## Results for crystals with the wurtzite structure: lattice parameter c and minimum direct gap

Below, the lattice parameter c and minimum direct gap are listed for 11 crystals with the wurtzite structure. These values were obtained from calculations with TPSS in VASP 6.6.1.

| crystal | c (Å) | minimum direct gap (eV) |
|---|---|---|
| InP | 6.8796 | 0.68 |
| ZnO | 5.2573 | 0.77 |
| CdTe | 7.6409 | 0.85 |
| ZnTe | 7.1291 | 1.39 |
| GaP | 6.3675 | 1.43 |
| GaN | 5.2171 | 1.74 |
| AlAs | 6.6168 | 1.95 |
| GeC | 5.2970 | 2.99 |
| MgO | 5.0358 | 3.47 |
| AlN | 4.9993 | 4.15 |
| BN | 4.2249 | 8.47 |

Where the lattice parameter c is larger, the minimum direct gap is mostly smaller. Against this tendency, AlAs has a larger lattice parameter c than ZnO (6.6168 Å against 5.2573 Å) and still a larger minimum direct gap (1.95 eV against 0.77 eV). The lattice parameter c ranges from 4.2249 Å for BN to 7.6409 Å for CdTe.